Listed here are 10 crystals that contain tellurium with their volume per atom, band gap, minimum optical phonon frequency and density, calculated at the PBE level using the unnamed code.

\begin{tabular}{lrrrr}
\hline
crystal & volume per atom (Å³) & band gap (eV) & min. optical phonon at Γ (cm⁻¹) & density (g/cm³) \\
\hline
HgPbTe2 (R3m) & 42.6 & 0.2 & 13.59 & 6.47 \\
CdHg2Te3 (C2) & 34.2 & 0.8 & 17.14 & 7.25 \\
CdHgTeS (R3m) & 31.4 & 0.0 & 22.90 & 6.25 \\
ZnSn2Te2Se (P3m1) & 30.7 & 0.2 & 15.66 & 5.73 \\
HgPb2TeSe2 (Immm) & 29.8 & 0.0 & 16.89 & 8.36 \\
ZnPb2Te2Se (P-3m1) & 29.6 & 0.0 & -31.99 & 7.61 \\
Zn2Cd2TeSe3 (Pmm2) & 28.0 & 0.4 & 38.38 & 5.34 \\
NbTeS (F-43m) & 25.3 & 0.0 & 63.39 & 5.53 \\
TaTeS (F-43m) & 25.1 & 0.0 & 68.73 & 7.52 \\
Cd3TeS2 (P-3m1) & 23.3 & 0.0 & 47.26 & 6.29 \\
\hline
\end{tabular}

Among these crystals, the minimum optical phonon frequency reaches its maximum of 68.73 cm⁻¹ for TaTeS and its minimum of -31.99 cm⁻¹ for ZnPb2Te2Se. Where one crystal has a larger volume per atom than another, its minimum optical phonon frequency is in most cases lower. Compared with ZnPb2Te2Se, CdHg2Te3 has a larger volume per atom, 34.2 Å³ against 29.6 Å³. Its minimum optical phonon frequency, however, is higher: 17.14 cm⁻¹ for CdHg2Te3 and -31.99 cm⁻¹ for ZnPb2Te2Se. Of the crystals in the table, 3 contain lead. Their mean minimum optical phonon frequency is -0.50 cm⁻¹, compared with 39.07 cm⁻¹ for the remaining ones. A similar volume per atom need not mean a similar minimum optical phonon frequency. HgPb2TeSe2 and ZnPb2Te2Se have volumes per atom of 29.8 Å³ and 29.6 Å³, but minimum optical phonon frequencies of 16.89 cm⁻¹ and -31.99 cm⁻¹.

As is usual for PBE, the calculated band gaps are likely somewhat smaller than measured ones. I list imaginary phonon frequencies in the table as negative numbers. Wherever one appears, the structure is not stable in this form.